## Project table of crystals of space group Pnma with density, net spin moment per atom, volume per atom and formation energy

For this entry we calculated the density, net spin moment per atom, volume per atom and formation energy of 8 crystals of space group Pnma, using PBE as implemented in VASP 6.6.1.

```
crystal	density (g/cm³)	net moment per atom (μB)	volume per atom (Å³)	formation energy (eV/atom)
FeP	6.353	0.00	11.3	-0.630
TiCoSi	5.733	0.00	13.0	-0.814
MnAs	7.040	0.00	15.3	-0.238
TiNiGe	7.062	0.00	14.0	-0.673
MgRuO3	5.636	0.02	10.2	-1.618
CoSi	6.210	0.13	11.6	-0.526
CoRhAs	9.954	0.14	13.2	-0.301
Co2Si	7.610	0.20	10.6	-0.454
```

Where the formation energy is higher, the density is usually higher too. An exception to watch for is MnAs. Its formation energy of -0.238 eV/atom is above the -0.454 eV/atom of Co2Si, and still its density (7.040 g/cm³) is lower than that of Co2Si (7.610 g/cm³).